# Table of volume per atom, density and elastic constant C12 for crystals with the bcc structure

Listed here are 6 crystals with the bcc structure together with their volume per atom, density and elastic constant C12. All values were obtained from MEAM calculations carried out in LAMMPS 22 Jul 2025.

\begin{tabular}{lrrr}
\hline
crystal & volume per atom (Å³) & density (g/cm³) & C12 (GPa) \\
\hline
Ni & 10.912 & 8.93 & 227 \\
Co & 11.068 & 8.84 & 175 \\
Nb & 18.008 & 8.57 & 138 \\
Fe & 11.742 & 7.90 & 139 \\
Cr & 11.956 & 7.22 & 115 \\
Mg & 22.830 & 1.77 & 33 \\
\hline
\end{tabular}

Among these crystals, Ni shows the highest elastic constant C12 (227 GPa), while Mg shows the lowest (33 GPa). Across the table, the density is usually higher where the elastic constant C12 is higher. Compared with Nb, Fe has a higher elastic constant C12 (139 GPa versus 138 GPa) but a lower density (7.90 g/cm³ versus 8.57 g/cm³), contrary to the general pattern.